Point defects in crystals that contain oxygen: distance to the site's neighbours and change in volume per atom

All values below are calculated results, not measurements: distance to the site's neighbours and change in volume per atom of 17 point defects in crystals that contain oxygen, obtained with SevenNet-0 using SevenNet 0.13.0.

| crystal | crystal structure | defect | mean distance to neighbours (Å) | change in volume (%) |
|---|---|---|---|---|
| Y2BiO2 | I4/mmm | F-doped, −0.75% biaxial strain in the (001) plane, cell of 25 atoms | 2.3510 | −1.586 |
| KPd2O3 | R-3m | Sr-doped, cell of 48 atoms | 2.5975 | −1.421 |
| NbGaO4 | C2/m | Al-doped, cell of 36 atoms | 1.9415 | −1.020 |
| LaCuO2 | R-3m | H-doped, cell of 32 atoms | 1.5556 | −0.644 |
| HfSiO4 | I4_1/amd | Ru-doped, cell of 48 atoms | 2.1702 | −0.490 |
| MgZn2O3 | P3m1 | Cu-doped, cell of 24 atoms | 2.0147 | −0.288 |
| Sc2ZnO4 | R3m | Hf-doped, cell of 28 atoms | 2.1320 | −0.009 |
| Sr3HfTi2O9 | Cmmm | Ga-doped, cell of 30 atoms | 2.0102 | 0.359 |
| Al3InO6 | R3 | Cd-doped, cell of 40 atoms | 2.3064 | 0.468 |
| SiSn6O8 | F-43m | 8.33% Bi | 2.1530 | 0.734 |
| Li3AlGa2O6 | C2/m | Ni-doped, cell of 48 atoms | 2.2037 | 1.345 |
| MgSiO3 | R3c | F-doped, cell of 40 atoms | 2.0934 | 1.635 |
| NbPO5 | P4/nmm | As-doped, cell of 28 atoms | 1.6974 | 1.952 |
| Mg2AlGa3O8 | Cm | 6.25% F | 2.1810 | 2.510 |
| WMoO6 | P4mm | 16.7% N | 1.7628 | 3.239 |
| Zr3O | P6_322 | Se-doped, cell of 24 atoms | 2.4991 | 3.911 |
| LaYAl2O6 | Imm2 | Cd-doped, cell of 40 atoms | 2.1995 | 5.035 |

Of all entries, Sr-doped KPd2O3 has the largest distance to the site's neighbours, at 2.5975 Å. H-doped LaCuO2 has the smallest, at 1.5556 Å. Knowing the change in volume per atom of a crystal here tells you little about its distance to the site's neighbours.